Listed here are 9 crystals of two elements together with their maximum zone-centre phonon frequency without LO shift and minimum direct gap, which were computed with r2SCAN using the unnamed code.

\begin{tabular}{lrr}
\hline
crystal & max. phonon at Γ, no LO shift (cm⁻¹) & minimum direct gap (eV) \\
\hline
MgS (rock salt) & 237.12 & 4.64 \\
Si11Ge (R3) & 508.87 & 1.24 \\
InCl (Cmcm) & 134.48 & 1.54 \\
Y2S3 (P-3m1) & 308.48 & 2.48 \\
V2O5 (Pmmn) & 1054.69 & 2.47 \\
CdSe (R3m) & 195.26 & 1.07 \\
SnSe2 (C222\_1) & 253.19 & 1.31 \\
Al2S3 (Cc) & 507.65 & 3.56 \\
WO3 (P4/ncc) & 1077.60 & 1.54 \\
\hline
\end{tabular}

Within this set, knowing the minimum direct gap of a crystal says little about its maximum zone-centre phonon frequency without LO shift. A mean minimum direct gap of 3.56 eV is found for the 3 crystals that contain sulfur, against 1.53 eV for all other entries.